# Data brief on point defects in crystals that contain palladium: density of states near the Fermi level, maximum shift of a host atom, defect formation energy and outward shift of the neighbours

I ran PBE+D3(BJ) calculations in VASP on 7 point defects in crystals that contain palladium, and the table below collects their density of states near the Fermi level, maximum shift of a host atom, defect formation energy and outward shift of the neighbours.

| crystal | crystal structure | defect | DOS within 0.4 eV of the Fermi level (states/eV per atom) | max. shift of a host atom (Å) | defect formation energy (eV) | mean outward shift of neighbours (Å) |
|---|---|---|---|---|---|---|
| PdAs2 | I4/mmm | As vacancy, cell of 26 atoms | 0.374 | 0.157 | 0.0 | -0.077 |
| PdBi2 | I4/mmm | Bi vacancy, cell of 26 atoms | 0.367 | 0.216 | 0.6 | 0.087 |
| AlPd4RuI2 | I4/mmm | Ru vacancy, cell of 31 atoms | 0.778 | 0.196 | 0.7 | -0.069 |
| PdPtTe2S2 | Pm | S vacancy (next to 2 Pd and 1 Pt), cell of 23 atoms | 0.376 | 0.230 | 1.6 | 0.047 |
| TaNbPdS6 | Cm | S vacancy (site 2 of 6), cell of 26 atoms | 0.275 | 0.197 | 2.7 | 0.098 |
| Nb2PdS3O3 | Cm | O vacancy (site 2 of 3), cell of 26 atoms | 0.161 | 0.290 | 2.9 | -0.020 |
| Ta2PdS6 | C2/m | Ta vacancy, cell of 26 atoms | 0.223 | 1.464 | 6.6 | -0.138 |

Of all entries, the Ru vacancy in AlPd4RuI2 shows the highest density of states near the Fermi level, 0.778 states/eV per atom. At the other end is the O vacancy in Nb2PdS3O3, with 0.161 states/eV per atom. On the whole, a higher density of states near the Fermi level mostly comes with a lower defect formation energy here. Compare the Ru vacancy in AlPd4RuI2 with the As vacancy in PdAs2: the Ru vacancy in AlPd4RuI2 has the higher density of states near the Fermi level (0.778 states/eV per atom versus 0.374 states/eV per atom), but a defect formation energy (0.7 eV) that is higher than that of the As vacancy in PdAs2 (0.0 eV). The crystals that contain sulfur, 4 in number, average 0.259 states/eV per atom in density of states near the Fermi level, while the rest average 0.506 states/eV per atom. The defects are neutral, and their energies are for atoms exchanged with the pure elements.